## Crystals that contain copper: maximum atomic spin moments

The calculations used r2SCAN as implemented in VASP 6.6.1. They were carried out for 9 crystals that contain copper. The table gives the resulting maximum atomic spin moments. Before these calculations, all structures were relaxed with PBE+U. Mean atomic masses come from the formulas alone. No calculation was needed for them.

```
crystal,structure,mean atomic mass (u),max. spin moment of an atom (μB)
K8Co2Cu3O10,Cm,34,1.7
Ta2Mn2CuO8,P-1,51,4.5
KCoCu2F7,C2/c,33,2.8
V2CuN2O10,P2_1/c,24,0.9
VMn3Cu4O8,C2/m,37,4.4
FeCuW2O8,C2/c,51,3.9
LiVCuF6,P321,26,1.6
Cr3CuAg4O8,P2,49,2.8
FeCuAgO2,Pnma,52,3.9
```

No crystal in the table exceeds the maximum atomic spin moment of Ta2Mn2CuO8, which is 4.5 μB. None falls below that of V2CuN2O10, which is 0.9 μB. The table shows a tendency. A higher mean atomic mass usually comes with a larger maximum atomic spin moment. Compare FeCuW2O8 with VMn3Cu4O8. FeCuW2O8 has the higher mean atomic mass of the two, 51 u against 37 u. Its maximum atomic spin moment is still smaller, 3.9 μB against 4.4 μB. This pair is an exception.